Calculated work function and density of states near the Fermi level for 9 films with (001) faces. Method: PBE. Code: PySCF. Geometry came from an earlier relaxation with PBEsol, not with the method used here.

| crystal | crystal structure | film | work function (eV) | DOS within 0.2 eV of the Fermi level (states/eV per atom) |
|---|---|---|---|---|
| WP(001) | Pnma | 12.5 Å | 4.94 | 0.493 |
| Nb3Au2(001) | I4/mmm | 22.7 Å | 4.75 | 0.765 |
| WSi2(001) | I4/mmm | 3.9 Å | 4.54 | 1.063 |
| PbBi2(001) | – | 7 Å, Bi at the surface | 4.50 | 0.628 |
| Al4Cu(001) | I4/m | 3.9 Å | 4.29 | 0.804 |
| In2Cd(001) | C2/m | 22.8 Å | 3.94 | 0.434 |
| Hf2Ag(001) | I4/mmm | 11.8 Å | 3.89 | 1.426 |
| La(001) | fcc | 10.2 Å | 2.74 | 1.805 |
| HoN(001) | rock salt | 4.8 Å | 1.84 | 2.096 |

Most crystals here follow one pattern. The larger the work function, the lower the density of states near the Fermi level. A few break it. Not all pairs follow. For Nb3Au2(001), work function is 4.75 eV and density of states near the Fermi level is 0.765 states/eV per atom. For In2Cd(001), work function is 3.94 eV and density of states near the Fermi level is 0.434 states/eV per atom. So the larger work function comes with the higher density of states near the Fermi level here.

In2Cd(001) and Hf2Ag(001) have nearly the same work function (3.94 eV and 3.89 eV). Their densities of states near the Fermi level differ clearly: 0.434 states/eV per atom and 1.426 states/eV per atom. For density of states near the Fermi level, HoN(001) is at the top with 2.096 states/eV per atom and In2Cd(001) at the bottom with 0.434 states/eV per atom.